# Calculated electron affinity and minimum direct gap of sheets that contain gallium

For 12 sheets that contain gallium, the electron affinity and minimum direct gap were calculated with PBE+D3(BJ), using VASP. The results are given in the following table.

<table>
<tr><th>crystal</th><th>form</th><th>electron affinity (eV)</th><th>minimum direct gap (eV)</th></tr>
<tr><td>GaCuBr4</td><td>2 layers</td><td>4.817</td><td>0.4</td></tr>
<tr><td>Ta2GaBiSe8</td><td>2 layers</td><td>4.791</td><td>0.8</td></tr>
<tr><td>GaAgBr4</td><td>single layer</td><td>4.604</td><td>1.4</td></tr>
<tr><td>Ga4TeSe3</td><td>2 layers</td><td>4.170</td><td>1.3</td></tr>
<tr><td>Ga5In3Se8</td><td>single layer</td><td>4.081</td><td>1.7</td></tr>
<tr><td>Ga3InSe2S2</td><td>single layer</td><td>3.975</td><td>2.0</td></tr>
<tr><td>GaSe</td><td>parallel, Se over Ga</td><td>3.972</td><td>1.5</td></tr>
<tr><td>GaTe</td><td>parallel, Te over Te</td><td>3.937</td><td>1.5</td></tr>
<tr><td>AlGaCl6</td><td>single layer</td><td>3.935</td><td>4.0</td></tr>
<tr><td>Ga3SeS2</td><td>2 layers</td><td>3.929</td><td>1.8</td></tr>
<tr><td>Ga3TeSe2</td><td>single layer</td><td>3.844</td><td>1.8</td></tr>
<tr><td>Ga3Se2S</td><td>single layer</td><td>3.803</td><td>2.3</td></tr>
</table>

On the whole, the electron affinity decreased as the minimum direct gap increased, so that crystals with a larger minimum direct gap mostly had a smaller electron affinity. This did not hold for Ga3InSe2S2 and GaTe. The minimum direct gap of Ga3InSe2S2, 2.0 eV, exceeded that of GaTe, 1.5 eV, but the electron affinity of Ga3InSe2S2 was larger, at 3.975 eV against 3.937 eV. Among the crystals in the table, 3 contain sulfur. Their mean electron affinity was 3.902 eV, while that of the others was 4.239 eV.